## Crystals that contain cadmium: volume per atom, density, density of states near the Fermi level and formation energy

For 12 crystals that contain cadmium, the table gives the volume per atom, density, density of states near the Fermi level and formation energy, as calculated with PBEsol in VASP 6.6.1.

```
crystal      structure  volume per atom (Å³)  density (g/cm³)  DOS within 0.2 eV of the Fermi level (states/eV per atom)  formation energy (eV/atom)
CdRuP2             R3m                20.310             5.63                                                      0.806                        0.10
Y3CdN            Pm-3m                21.673             6.02                                                      0.818                       −0.97
Cd3Cu3P4         P-43m                18.262             5.93                                                      0.487                        0.12
ZnCd5BiAsP2       Amm2                24.616             6.57                                                      0.101                        0.08
CrCdTeS           P3m1                21.080             6.38                                                      0.553                       −0.19
Cd4SnSe5          R-3m                23.069             6.93                                                      0.127                       −0.48
Zr4CdGeC2        P-6m2                17.012             7.00                                                      0.509                       −0.75
LaTaCd2N4        I-4m2                13.979             8.92                                                      0.066                       −0.49
MgGaCd           I-4m2                22.778             5.02                                                      0.427                        0.15
Mg2CdCu        Heusler                17.643             5.28                                                      0.285                       −0.06
Cd2ReC2           Imm2                18.446             7.83                                                      0.393                        1.10
Na5Cd2As3       I4/mmm                23.302             4.02                                                      0.071                       −0.31
```

The highest density of states near the Fermi level belongs to Y3CdN, at 0.818 states/eV per atom. The lowest belongs to LaTaCd2N4, at 0.066 states/eV per atom. Density and density of states near the Fermi level appear unrelated in these data. Cd4SnSe5 and Zr4CdGeC2: density 6.93 g/cm³ and 7.00 g/cm³, density of states near the Fermi level 0.127 states/eV per atom and 0.509 states/eV per atom. Almost equal in the one, clearly apart in the other.